The electron affinity, ionisation energy and band gap of 11 films that contain aluminium were calculated with PBE+D3(BJ), using Quantum ESPRESSO, and are collected in the table. The calculations used structures previously relaxed with PBEsol.

```
crystal	crystal structure	film	electron affinity (eV)	ionisation energy (eV)	band gap (eV)
Al2AsP(11-20)	R3m	5.9 Å	5.1	5.44	0.31
Al2GaAs2P(11-20)	P3m1	5.9 Å	5.0	5.33	0.32
Al3AsP2(100)	Imm2	7.8 Å	4.3	5.63	1.28
InAlN2(11-20)	P3m1	8.3 Å	4.3	5.29	1.03
AlCuTe2(110)	I-42d	8.5 Å	4.1	4.97	0.84
AlGaSbAs(11-20)	R3m	8.3 Å	4.1	4.88	0.80
AlCuSe2(110)	I-42d	7.9 Å	4.0	5.31	1.35
GaAlSb2(11-20)	P3m1	8.7 Å	3.9	4.89	0.95
Al2O3(010)	Pbcn	7.2 Å	3.9	6.31	2.44
Al4C3(11-20)	R-3m	8.3 Å	3.8	4.77	0.99
LaAlO3(11-20)	R-3c	10.7 Å	2.4	6.23	3.82
```

The smallest band gap in the table is that of Al2AsP(11-20) (0.31 eV), and the largest band gap is that of LaAlO3(11-20) (3.82 eV). Crystals with a larger band gap tend to have a smaller electron affinity.

Comparing Al3AsP2(100) with GaAlSb2(11-20) gives a counterexample. The band gap of Al3AsP2(100) (1.28 eV) exceeds that of GaAlSb2(11-20) (0.95 eV), while the electron affinity of Al3AsP2(100) (4.3 eV) is larger than that of GaAlSb2(11-20) (3.9 eV). Another exception is found in AlCuSe2(110) relative to Al4C3(11-20): the band gap is larger for AlCuSe2(110) (1.35 eV versus 0.99 eV), whereas the electron affinity is larger for AlCuSe2(110) (4.0 eV versus 3.8 eV). Separating the 4 crystals that contain arsenic from the others gives mean band gap values of 0.68 eV and 1.63 eV, respectively.